**Density, mean nearest-neighbour distance and basal-plane lattice thermal conductivity at 300 K of crystals that contain indium, calculated values**

The table below gives the density, mean nearest-neighbour distance and basal-plane lattice thermal conductivity at 300 K of 10 crystals that contain indium, all calculated with r2SCAN in VASP 6.6.1.

```
crystal      structure  density (g/cm³)  mean nearest-neighbour distance (Å)  basal-plane lattice thermal conductivity at 300 K (W/(m K))
Ga2InSb2As       I-4m2              5.5                               2.6165                                                        12.34
Al3In2As3P2        R3m              4.1                               2.4610                                                        27.42
AlInBi2            R3m              6.5                               2.8054                                                         7.80
YSc2In2N5          R3m              6.3                               2.3092                                                        10.71
AlInAsP            R3m              4.2                               2.4643                                                        41.19
Al2Ga3InN6       P-4m2              5.5                               1.9430                                                        94.26
In3BiP2          I-4m2              5.8                               2.6396                                                         7.53
LuInN2        I4_1/amd             10.0                               2.3199                                                        12.18
In3P2N           I-4m2              5.3                               2.3882                                                        30.43
Ga2InBi2As       I-4m2              6.7                               2.6685                                                         4.57
```

The basal-plane lattice thermal conductivity at 300 K is highest for Al2Ga3InN6 (94.26 W/(m K)) and lowest for Ga2InBi2As (4.57 W/(m K)). Crystals with a higher density mostly have a lower basal-plane lattice thermal conductivity at 300 K, though not without exceptions. An exception is Al2Ga3InN6: its density is higher than that of Al3In2As3P2 (5.5 g/cm³ against 4.1 g/cm³), yet its basal-plane lattice thermal conductivity at 300 K is higher (94.26 W/(m K) against 27.42 W/(m K)). Split the table by whether the crystals contain aluminium: the 4 that do average 42.67 W/(m K) in basal-plane lattice thermal conductivity at 300 K, the others 12.96 W/(m K).